We compute the outward shift of the neighbours and maximum shift of a host atom of 11 point defects in crystals that contain nitrogen with MACE-MPA-0, using MACE 0.3.16, and collect the results in the table below.

| crystal | crystal structure | defect | mean outward shift of neighbours (Å) | max. shift of a host atom (Å) |
|---|---|---|---|---|
| Al2In2PN3 | Pm | In vacancy (next to 2 N and 2 P), −2.4% biaxial strain in the (001) plane, cell of 31 atoms | -0.268 | 0.636 |
| Mg2SiSnN4 | I-4 | Si-on-Mg antisite (site 1 of 2), cell of 32 atoms | -0.261 | 0.265 |
| ScAl2Ga3N6 | P31m | N vacancy (next to 1 Al and 3 Ga), cell of 35 atoms | -0.079 | 0.143 |
| NbN | WC type | N vacancy, cell of 35 atoms | 0.002 | 0.016 |
| Mo2N | P6_3/mmc | Mo vacancy, cell of 23 atoms | 0.049 | 0.195 |
| AlGaPN | Pmm2 | Ga-on-P antisite, cell of 32 atoms | 0.076 | 0.330 |
| MgGa2GeN4 | I-4 | Mg vacancy, cell of 39 atoms | 0.079 | 0.080 |
| Hf4C3N | Pm-3m | Hf vacancy (next to 4 C and 2 N), cell of 31 atoms | 0.093 | 0.113 |
| Si5GeN8 | R-3m | Si vacancy (4-fold site), cell of 27 atoms | 0.133 | 0.188 |
| Y2Sc3InN6 | Pm | Y vacancy (site 1 of 2), cell of 35 atoms | 0.197 | 0.513 |
| GaInN2 | P-4m2 | N-on-Ga antisite, cell of 32 atoms | 0.243 | 0.440 |

Of all entries, the N-on-Ga antisite in GaInN2 shows the largest outward shift of the neighbours, at 0.243 Å, while the In vacancy in Al2In2PN3 shows the smallest outward shift of the neighbours, at -0.268 Å. No systematic connection between outward shift of the neighbours and maximum shift of a host atom appears in these data.